I calculated the lattice parameter a and lattice parameter b of 9 crystals of space group Pna2_1 that contain oxygen with SevenNet-0, using SevenNet, and the values are collected in the table below.

\begin{tabular}{lrr}
\hline
crystal & a (Å) & b (Å) \\
\hline
NbPO4 & 5.4264 & 5.010 \\
GaInO3 & 5.4199 & 5.307 \\
CO2 & 4.1097 & 5.527 \\
LiAlO2 & 5.3160 & 6.345 \\
LiGaO2 & 5.4616 & 6.462 \\
InCuO2 & 6.5294 & 6.784 \\
SiO2 & 5.1298 & 7.139 \\
GeO2 & 5.2452 & 7.245 \\
RbAlO2 & 5.6953 & 7.960 \\
\hline
\end{tabular}

The spread in lattice parameter a is set by InCuO2, at 6.5294 Å, and CO2, at 4.1097 Å. I looked for a trend between lattice parameter b and lattice parameter a, but the values look scattered. For the series CO2 4.1097 Å, SiO2 5.1298 Å, GeO2 5.2452 Å, the lattice parameter a increases at each step down the group.